# Crystals of space group I-4m2: calculated volume per atom and density

Calculated values only: volume per atom and density of 10 crystals of space group I-4m2, obtained with SevenNet 0.13.0 at the SevenNet-0 level. No calculation lies behind the mean atomic mass. It is fixed by the composition in the formula.

<table>
<tr><th>crystal</th><th>mean atomic mass (u)</th><th>volume per atom (Å³)</th><th>density (g/cm³)</th></tr>
<tr><td>ZrHfO4</td><td>55.6</td><td>14.6</td><td>6.3</td></tr>
<tr><td>TiNbO4</td><td>34.1</td><td>12.7</td><td>4.5</td></tr>
<tr><td>La2Ti3CoO10</td><td>40.0</td><td>12.6</td><td>5.3</td></tr>
<tr><td>GeBiSbS4</td><td>75.9</td><td>24.8</td><td>5.1</td></tr>
<tr><td>GaIn2As3</td><td>87.4</td><td>27.6</td><td>5.2</td></tr>
<tr><td>Mg4CdS5</td><td>37.0</td><td>23.7</td><td>2.6</td></tr>
<tr><td>Ca2CrWO8</td><td>37.0</td><td>15.1</td><td>4.1</td></tr>
<tr><td>ZnCdTeSe</td><td>96.1</td><td>29.7</td><td>5.4</td></tr>
<tr><td>AlB2AsP2</td><td>30.9</td><td>15.1</td><td>3.4</td></tr>
<tr><td>Ge2Sn</td><td>88.0</td><td>27.9</td><td>5.2</td></tr>
</table>

Between La2Ti3CoO10 (12.6 Å³) and ZnCdTeSe (29.7 Å³) lies the whole spread of volume per atom in this table. Crystals with a larger volume per atom mostly have a higher mean atomic mass as well, though not in every case.

AlB2AsP2 and La2Ti3CoO10 go against this: AlB2AsP2 has the larger volume per atom (15.1 Å³ against 12.6 Å³), yet its mean atomic mass is lower, 30.9 u against 40.0 u. Likewise for Mg4CdS5 against ZrHfO4: the volume per atom of Mg4CdS5 is larger, 23.7 Å³ against 14.6 Å³, yet its mean atomic mass is lower, 37.0 u against 55.6 u. Averaged over the 4 crystals that contain oxygen, the volume per atom is 13.8 Å³, against 24.8 Å³ for the rest.